Collected here are the density, band gap and mean nearest-neighbour distance of 12 crystals that contain oxygen, as obtained from WC calculations in SIESTA. Unlike the other columns, the mean atomic mass is not calculated but follows directly from the formula.

```
crystal             density (g/cm³)  mean atomic mass (u)  band gap (eV)  mean nearest-neighbour distance (Å)
NaNO2 (Imm2)                   2.11                    17          2.355                                 1.59
BaSrHfTiO6 (Pmmm)              6.91                    55          2.325                                 2.16
CaNb2PbO6 (P4/mmm)             6.78                    53          0.000                                 2.16
ScInGe2O7 (C2)                 4.89                    38          2.649                                 1.84
LiO (P-6m2)                    2.26                    11          1.496                                 1.81
HfO2 (Pca2_1)                 10.61                    70          4.269                                 2.06
CO2 (P6_322)                   2.76                    15          5.637                                 1.39
LaNbPb2O6 (P4/mmm)             7.72                    74          0.000                                 2.25
VO2 (P4_2/mnm)                 4.78                    28          0.000                                 1.90
BaCaHf2O6 (Fm-3m)              7.49                    63          3.527                                 2.23
La4Y2O9 (C2/m)                 6.38                    58          3.835                                 2.32
Zr2SnPb3O9 (Pm)                8.21                    71          2.439                                 2.12
```

On the whole, a larger mean nearest-neighbour distance goes with a higher mean atomic mass in this table. Compared with Zr2SnPb3O9, La4Y2O9 has the larger mean nearest-neighbour distance (2.32 Å against 2.12 Å). Even so, its mean atomic mass is lower: 58 u against 71 u.